### The band gaps of crystals that contain indium

The entries of the following table give the band gaps of 19 crystals that contain indium, as computed with r2SCAN0 in the unnamed code. Before these calculations, the structures were relaxed with a different method, PBEsol. Of the quantities in the table, the mean atomic mass is the one that follows from the formula rather than from a calculation.

| crystal | mean atomic mass (u) | band gap (eV) |
|---|---|---|
| Sc4AlGa2InN8 (P2/m) | 36 | 3.064 |
| ScInN2 (Cm) | 47 | 3.463 |
| Al2GaInO6 (R3) | 33 | 6.055 |
| Sc4Al3InN8 (P2/m) | 30 | 2.958 |
| AlGa2InO6 (R3) | 38 | 5.589 |
| In5As4P (I-4) | 90 | 1.437 |
| Ga3In2P5 (R3m) | 59 | 2.573 |
| Sc3InN4 (Pmmm) | 38 | 2.738 |
| Ga3In2N5 (R3m) | 51 | 2.168 |
| Al2GaIn2P5 (R3m) | 51 | 2.774 |
| InAlN2 (Cm) | 42 | 3.306 |
| Y2ScInN4 (C2/m) | 49 | 2.951 |
| ScGaIn2N4 (R-3m) | 50 | 3.421 |
| InAs (zinc blende) | 95 | 1.263 |
| InBN2 (Cm) | 38 | 2.904 |
| GaInN2 (R-3m) | 53 | 2.790 |
| YAlInN3 (P3m1) | 45 | 3.709 |
| ScAlGaInO6 (R3) | 35 | 5.958 |
| YGa2In3N6 (P3m1) | 55 | 2.805 |

- The two ends of the range in band gap are marked by Al2GaInO6, with 6.055 eV, and by InAs, with 1.263 eV.
- In these crystals, a higher mean atomic mass generally goes along with a smaller band gap.
- A counterexample is provided by ScGaIn2N4, whose mean atomic mass of 50 u is higher than the 38 u of Sc3InN4, while its band gap of 3.421 eV is larger than that of Sc3InN4, which is 2.738 eV.
- AlGa2InO6 and Sc4Al3InN8 also go against the tendency. Although the mean atomic mass of AlGa2InO6 is higher (38 u compared with 30 u for Sc4Al3InN8), its band gap of 5.589 eV is larger than the 2.958 eV found for Sc4Al3InN8.
- For the 3 crystals that contain oxygen, the band gap averages 5.867 eV. The remaining entries average 2.770 eV.